### Computed bulk modulus, mean nearest-neighbour distance and density for a set of crystals of three elements

Listed below are 9 crystals of three elements with their bulk modulus, mean nearest-neighbour distance and density, calculated in MACE 0.3.16 at the MACE-MPA-0 level.

| crystal | bulk modulus (GPa) | mean nearest-neighbour distance (Å) | density (g/cm³) |
|---|---|---|---|
| W3MoB8 (P3m1) | 332.8 | 1.942 | 10.9 |
| LuY2N3 (Immm) | 158.5 | 2.413 | 7.6 |
| Ni2AuSn (Pm-3m) | 144.1 | 2.657 | 12.1 |
| Ca2PbO4 (Pbam) | 107.4 | 2.253 | 5.8 |
| NiSnSb (half-Heusler) | 81.4 | 2.768 | 7.6 |
| Sc5FeSb3 (P6_3/mcm) | 65.0 | 2.798 | 5.5 |
| La2Cu2Ag (P4/mbm) | 54.2 | 2.836 | 7.2 |
| HgPt2Te3 (P-3m1) | 51.1 | 2.696 | 10.3 |
| LaIn2Sn (P4/mmm) | 48.5 | 3.337 | 7.3 |

Ordering the crystals by bulk modulus shows that the mean nearest-neighbour distance is generally smaller where the bulk modulus is higher. The tendency does not hold for Sc5FeSb3 compared with HgPt2Te3. Although the bulk modulus of Sc5FeSb3 is higher, at 65.0 GPa against 51.1 GPa, its mean nearest-neighbour distance of 2.798 Å is larger than the 2.696 Å of HgPt2Te3. The bulk modulus is highest for W3MoB8, at 332.8 GPa, and lowest for LaIn2Sn, at 48.5 GPa.